In what follows, 8 films with (100) faces are compared by their surface energy, mean nearest-neighbour distance, density of states near the Fermi level and work function, all calculated with PBE in Quantum ESPRESSO 7.5.

```
crystal	crystal structure	film	surface energy (J/m²)	mean nearest-neighbour distance (Å)	DOS within 0.2 eV of the Fermi level (states/eV per atom)	work function (eV)
Li2NiAuO4(100)	I-4m2	6.5 Å	0.28	1.9864	0.33	4.824
Nb3B2(100)	P4/mbm	9.3 Å	3.12	2.1658	0.55	3.896
Hf2CN(100)	C2/m	4.9 Å	3.40	2.2269	0.47	3.521
Fe2CoNi(100)	I4/mmm	5.5 Å	2.38	2.4746	1.26	4.629
Pd2PbAs2(100)	P4/nmm	4.4 Å	0.36	2.5847	0.46	4.415
TiMo5(100)	P2/m	8.3 Å	3.19	2.5851	0.99	3.850
LaPd2As2(100)	I4/mmm	8.7 Å	0.99	2.6395	0.54	3.919
WMo(100)	Cmmm	4.8 Å	3.81	2.6656	2.00	4.099
```

Across the table, the surface energy is highest for WMo(100) (3.81 J/m²) and lowest for Li2NiAuO4(100) (0.28 J/m²). Crystals with a higher density of states near the Fermi level mostly have a higher surface energy as well. One exception is Fe2CoNi(100): its density of states near the Fermi level is higher than that of Hf2CN(100) (1.26 states/eV per atom against 0.47 states/eV per atom), yet its surface energy, 2.38 J/m², is lower than that of Hf2CN(100), 3.40 J/m². Although Nb3B2(100) and LaPd2As2(100) are almost alike in density of states near the Fermi level, at 0.55 states/eV per atom and 0.54 states/eV per atom, their surface energies of 3.12 J/m² and 0.99 J/m² are clearly apart.